# Calculated band gap and volume per atom for crystals of space group I-43m

Using VASP with PBEsol, we calculated the band gap and volume per atom for 10 crystals of space group I-43m. The table shows what came out. As is usual for PBEsol, the calculated band gaps are expected to be somewhat smaller than measured ones.

```
crystal	band gap (eV)	volume per atom (Å³)
Li3TaO4	4.372	9.260
Na3SbO3	3.034	15.236
Na3PS4	2.140	20.689
Na3SbS4	1.847	22.381
Na3AsS4	1.384	21.320
Na3SbSe4	0.859	25.307
Zn8Ag5	0.000	15.106
Ag3SbO3	0.000	15.307
Mg11Co2	0.000	18.969
Li11Co2	0.000	15.839
```

Knowing the volume per atom of a crystal here tells us little about its band gap. Na3SbSe4 has the largest volume per atom here, 25.307 Å³, while Li3TaO4 has the smallest volume per atom, 9.260 Å³.